Listed here are 10 point defects in crystals that contain gallium, each with its maximum gap near the Fermi level, substitution energy and distance to the site's neighbours as calculated in the unnamed code at the HSE06 level.

| crystal | crystal structure | defect | max. gap near the Fermi level (eV) | substitution energy (eV) | mean distance to neighbours (Å) |
|---|---|---|---|---|---|
| InGaZnO4 | R3m | Au-doped, cell of 28 atoms | 1.533 | 5.34 | 2.206 |
| NbGaO4 | C2/m | Se-doped, cell of 36 atoms | 3.155 | 5.08 | 2.363 |
| Ca2Ga2O5 | Ima2 | S-doped, cell of 36 atoms | 3.369 | 3.89 | 2.261 |
| Ga2O3 | C2/m | Rh-doped, cell of 30 atoms | 3.173 | 2.54 | 2.032 |
| Ga2S3 | P6_1 | Sb-doped, cell of 30 atoms | 0.877 | 2.35 | 2.603 |
| Mg2GaCuSe4 | I-42m | As-doped, cell of 40 atoms | 1.109 | 2.24 | 2.505 |
| Ga2TeSe2 | I4_1md | P-doped, cell of 30 atoms | 2.125 | 2.03 | 2.351 |
| GaP | zinc blende | B-doped, cell of 54 atoms | 2.257 | 1.44 | 2.082 |
| Ga4SnSb2Te | I-42m | P-doped, cell of 32 atoms | 0.712 | 0.68 | 2.428 |
| YGaO3 | Pnma | Al-doped, cell of 40 atoms | 6.042 | -3.06 | 1.930 |

Of all the crystals in the table, Al-doped YGaO3 has the largest maximum gap near the Fermi level at 6.042 eV, while P-doped Ga4SnSb2Te has the smallest at 0.712 eV. As a rule of thumb for this table, a larger distance to the site's neighbours goes along with a smaller maximum gap near the Fermi level, though not in every case.

One exception to this is Se-doped NbGaO4, which has a larger distance to the site's neighbours than Au-doped InGaZnO4 (2.363 Å against 2.206 Å), yet its maximum gap near the Fermi level of 3.155 eV is larger than the 1.533 eV of Au-doped InGaZnO4. The same happens with S-doped Ca2Ga2O5 and B-doped GaP: although the distance to the site's neighbours of S-doped Ca2Ga2O5 is larger (2.261 Å compared with 2.082 Å), the maximum gap near the Fermi level of S-doped Ca2Ga2O5 is larger, at 3.369 eV against 2.257 eV for B-doped GaP. Averaged over the 5 crystals that contain oxygen, the maximum gap near the Fermi level is 3.454 eV, compared with 1.416 eV for the rest.